Table of band gap and density for crystals that contain gallium

The table below holds the band gap and density of 6 crystals that contain gallium. All values were calculated with r2SCAN in VASP 6.6.1.

| crystal | band gap (eV) | density (g/cm³) |
|---|---|---|
| Ga2S3 (C2/m) | 1.007 | 4.018 |
| GaH3 (Fd-3m) | 0.677 | 2.485 |
| Ga2InAgS4 (I4/m) | 0.415 | 4.580 |
| Y5Ga3 (P6_3/mcm) | 0.000 | 5.141 |
| Ga4In2SbAs5 (P3m1) | 0.000 | 5.414 |
| GaIn (Cmmm) | 0.000 | 6.899 |

Crystals with a higher density tend to have a smaller band gap. A counterexample is Ga2S3, whose density of 4.018 g/cm³ is higher than the 2.485 g/cm³ of GaH3, while its band gap, 1.007 eV, is larger than the 0.677 eV found for GaH3.